Computed bulk modulus, shear modulus and density for a set of crystals that contain palladium

The table below lists the bulk modulus, shear modulus and density of 9 crystals that contain palladium. All values were calculated with PET-OMAD-S in UPET 0.3.1.

| crystal | structure | bulk modulus (GPa) | shear modulus (GPa) | density (g/cm³) |
|---|---|---|---|---|
| TaPd | P4/mmm | 194.0 | 91.1 | 15.2 |
| PdPt3Si2Ge2 | Cc | 166.6 | 59.1 | 12.0 |
| ZrPd2PtGe2 | P2/m | 146.1 | 22.6 | 11.1 |
| GaPd | CsCl type | 145.1 | 32.0 | 10.2 |
| Zr2Pd12Si3Ge | P-6 | 181.9 | 39.6 | 10.1 |
| Tl2PdSi2 | P-3m1 | 56.4 | 10.6 | 8.9 |
| Al2Pd3 | I4/mmm | 159.4 | 34.7 | 8.8 |
| YPd2Si2 | I4/mmm | 133.7 | 52.5 | 7.1 |
| Rb2PdC2 | P-3m1 | 34.2 | 14.2 | 3.9 |

It can be seen that density and bulk modulus mostly rise together: the crystals with a higher density usually have a higher bulk modulus. Not all crystals follow the trend, as ZrPd2PtGe2 and Zr2Pd12Si3Ge show. The density is higher for ZrPd2PtGe2 (11.1 g/cm³ versus 10.1 g/cm³), but the bulk modulus of ZrPd2PtGe2, 146.1 GPa, is lower than that of Zr2Pd12Si3Ge, 181.9 GPa. It should be kept in mind that such calculations cannot tell whether every crystal listed here can actually be made. Some are known only from calculations.